This table reports calculated defect formation energy, maximum shift of a host atom and outward shift of the neighbours for 14 point defects in crystals that contain copper. All values come from SevenNet-0 calculations performed in SevenNet.

```
crystal     crystal structure                                                                               defect  defect formation energy (eV)  max. shift of a host atom (Å)  mean outward shift of neighbours (Å)
Al4NiCuW2              P4/mmm                                                  Ni-on-Cu antisite, cell of 32 atoms                         -0.52                          0.156                                   0.0
InCuSeS                   R3m                                                          S vacancy, cell of 27 atoms                          1.16                          1.117                                   0.3
ZnNiCu2                P4/mmm                                                         Cu vacancy, cell of 31 atoms                          0.75                          0.098                                   0.0
GaCuO2               P6_3/mmc                                                  Ga-on-Cu antisite, cell of 32 atoms                         -0.21                          0.113                                   0.0
Al4CuRu                  R-3m                                                         Ru vacancy, cell of 23 atoms                          1.15                          0.029                                   0.0
GaInCu2O4                C2/m                                                         Ga vacancy, cell of 31 atoms                          4.93                          0.412                                   0.4
Cu2O                     Cmme  Cu vacancy (site 2 of 2), +2.4% biaxial strain in the (110) plane, cell of 23 atoms                         -0.28                          0.314                                  -0.1
Al6CuPt                P4/mmm                                    Cu-on-Al antisite (site 1 of 3), cell of 32 atoms                          0.19                          0.076                                   0.0
CuRh2Se4               spinel                                                  Rh-on-Cu antisite, cell of 28 atoms                          0.19                          0.016                                   0.0
Al4CuRh                  I422                                                  Al-on-Cu antisite, cell of 24 atoms                          0.39                          0.086                                   0.0
Al3CuAg                  P3m1                                          Al vacancy (12-fold site), cell of 29 atoms                          0.06                          0.608                                  -0.1
Al5Cu                    Cmmm                                           Al vacancy (site 3 of 3), cell of 35 atoms                          0.26                          0.484                                   0.0
Al4CuPt                  I422                                                         Al vacancy, cell of 23 atoms                          0.73                          0.202                                   0.0
Mn2CoCuSb2                R3m                                                         Co vacancy, cell of 23 atoms                          0.62                          0.208                                  -0.1
```

The largest maximum shift of a host atom in the table belongs to the S vacancy in InCuSeS, with 1.117 Å. At the other end of the range lies the Rh-on-Cu antisite in CuRh2Se4, with 0.016 Å. For the crystals listed, maximum shift of a host atom and defect formation energy appear to be unrelated, at least in any clear way.